This table covers 19 crystals of three elements. For each crystal it gives elastic constant C12, volume per atom and shear modulus. The values come from MACE-MPA-0 calculations run in MACE 0.3.16.

```
crystal,C12 (GPa),volume per atom (Å³),shear modulus (GPa)
WMo7N8 (P-6m2),293.07,9.936,210
HfTi2N3 (I4/mmm),193.62,10.445,143
LaPbB12 (P4/mmm),89.42,10.541,92
VSi4C5 (R3m),122.14,10.792,108
Fe2Co3Ni (P3m1),107.03,11.368,54
AlW4C3 (P6_3/mmc),206.72,11.727,106
VAlCo2 (P4/mmm),177.43,11.873,48
MgZn4O5 (I-4),96.05,12.362,42
Mn3Cd2O5 (I4/mmm),107.02,12.504,53
Co2Ir2Ru (I4/mmm),105.12,13.146,164
Ca4ZnO5 (I4/mmm),53.91,13.397,73
CoCu3Pt2 (P3m1),138.46,13.399,71
Al6CoNi (P-6m2),150.49,14.006,35
WSiGe (P3_212),140.52,14.185,136
MgCd3O4 (P3m1),69.77,15.837,22
LaAl3Pd2 (P6/mmm),56.87,19.035,47
LuNiBi (half-Heusler),58.48,21.884,49
YPdBi (half-Heusler),51.12,25.419,31
InAuS2 (P3m1),53.55,25.735,4
```

Of all crystals in the table, WMo7N8 has the highest shear modulus, with 210 GPa. InAuS2 has the lowest, with 4 GPa. In this table, a higher shear modulus tends to go with a smaller volume per atom. The tendency has exceptions. Compare WSiGe with VAlCo2. The shear modulus is 136 GPa for WSiGe and 48 GPa for VAlCo2, so it is higher for WSiGe. The volume per atom is 14.185 Å³ for WSiGe and 11.873 Å³ for VAlCo2, which is larger for WSiGe. Of the crystals in the table, 3 contain tungsten. Their mean shear modulus is 151 GPa. For the rest the mean is 65 GPa.